For 13 crystals of 5 elements, we calculated the volume per atom, density and effective hole mass with PBE as implemented in VASP. Unlike the other columns, the mean atomic mass was not calculated but taken from the formula.

| crystal | structure | volume per atom (Å³) | density (g/cm³) | hole mass (mₑ) | mean atomic mass (u) |
|---|---|---|---|---|---|
| ZrHfSiGeO8 | I-4 | 10.3 | 6.682 | 1.52 | 41.54 |
| Ba4Nb2AlFeO12 | Amm2 | 13.5 | 6.219 | 1.41 | 50.50 |
| LaTaSiGeO8 | I-4m2 | 12.7 | 5.980 | 1.31 | 45.71 |
| ScAlInBiO6 | R3 | 13.7 | 5.943 | 2.54 | 49.17 |
| Zn4SiGeSn2N8 | P1 | 12.5 | 5.920 | 0.42 | 44.48 |
| Mg2Zn2SiGeO8 | Imm2 | 10.2 | 4.735 | 1.21 | 29.15 |
| Y3ZnTlAs3P | R3m | 32.1 | 4.551 | 0.81 | 88.02 |
| ZrSi2SnSO7 | Cm | 13.1 | 4.332 | 1.38 | 34.18 |
| Mg4ZrSi2SnN8 | P1 | 12.4 | 3.974 | 2.13 | 29.71 |
| Li2Al2Si3GeO12 | P1 | 10.3 | 3.356 | 2.16 | 20.84 |
| CsKLaAgCl6 | F-43m | 33.5 | 3.129 | 0.93 | 63.15 |
| CsKScAgCl6 | F-43m | 29.0 | 3.080 | 0.93 | 53.75 |
| NaLiNbVS6 | R3 | 23.1 | 2.627 | 0.87 | 36.61 |

There is a tendency for the volume per atom to be larger where the mean atomic mass is higher. LaTaSiGeO8 and NaLiNbVS6 run against this tendency. LaTaSiGeO8 has the higher mean atomic mass of the two (45.71 u against 36.61 u), yet its volume per atom is smaller (12.7 Å³ against 23.1 Å³).

Separating the 7 crystals that contain silicon from the rest gives mean volume per atom values of 11.6 Å³ and 24.1 Å³, respectively. Across the table, the volume per atom spans from 10.2 Å³ for Mg2Zn2SiGeO8 up to 33.5 Å³ for CsKLaAgCl6.